In the table that follows, each of 15 crystals of three elements is listed with its volume per atom, shear modulus and minimum optical phonon frequency, as calculated in MACE with MACE-MPA-0.

| crystal | structure | volume per atom (Å³) | shear modulus (GPa) | min. optical phonon at Γ (cm⁻¹) |
|---|---|---|---|---|
| TiCrC2 | P4/mmm | 9.179 | 156.04 | 192.1 |
| FePdB2 | I-4m2 | 9.223 | 66.61 | 99.3 |
| TiNb2N3 | Immm | 10.482 | 105.62 | 39.7 |
| Sc2InN3 | P-3m1 | 12.003 | 107.90 | 100.4 |
| TaNb5C6 | P-6 | 12.448 | 80.11 | 97.6 |
| Ni2IrSi6 | I4/mmm | 14.163 | 45.21 | 86.1 |
| NiPtIr6 | P-6m2 | 14.276 | 119.09 | 72.1 |
| VCd2Rh | Heusler | 17.511 | 32.15 | 107.4 |
| CoAgSn2 | P-3m1 | 20.091 | 32.90 | 95.5 |
| HoIr2Sn2 | I4/mmm | 21.203 | 35.01 | 64.2 |
| Mg3Te2S | P-3m1 | 23.612 | 27.58 | 56.9 |
| ScInSe3 | Cm | 25.836 | 14.57 | 40.0 |
| Na3CuBr4 | P-43m | 32.672 | 2.14 | 29.2 |
| In4Sb3P | Pmm2 | 33.437 | 18.01 | 39.4 |
| Cd2TeSe | P3m1 | 33.505 | 12.62 | 31.2 |

There is a general tendency for the shear modulus to be lower in crystals whose volume per atom is larger, even if not every pair follows it. NiPtIr6 and FePdB2 go against this tendency. NiPtIr6 has the larger volume per atom (14.276 Å³ against 9.223 Å³), yet its shear modulus is higher: 119.09 GPa against 66.61 GPa. A similar volume per atom does not guarantee a similar shear modulus. For Ni2IrSi6 and NiPtIr6 the volume per atom is 14.163 Å³ and 14.276 Å³, but the shear modulus is 45.21 GPa and 119.09 GPa. The shear modulus ranges from 2.14 GPa for Na3CuBr4 up to 156.04 GPa for TiCrC2.